Crystals of space group P3m1 that contain arsenic, with computed lattice parameter a and elastic constant C33

The table below lists the lattice parameter a and elastic constant C33 of 7 crystals of space group P3m1 that contain arsenic, as calculated with PBEsol in VASP 6.6.1.

```
crystal     a (Å)  C33 (GPa)
Ga2InAsN2    3.55     212.27
AlGa2AsP2    3.90     162.72
CuAsS2       3.67     156.52
AlGa3SbAs3   4.08     137.15
AlIn2AsP2    4.10     131.04
AlGaSbAs     4.16     129.12
ScAlAs2      4.13      92.58
```

The lattice parameter a and the elastic constant C33 are seen to move in opposite directions in most cases, so that crystals with a larger lattice parameter a tend to show a lower elastic constant C33. Exceptions do occur. For AlGa2AsP2, a lattice parameter a of 3.90 Å is found together with an elastic constant C33 of 162.72 GPa, and for CuAsS2, a lattice parameter a of 3.67 Å together with an elastic constant C33 of 156.52 GPa. Thus AlGa2AsP2 has the larger lattice parameter a, but its elastic constant C33 is higher.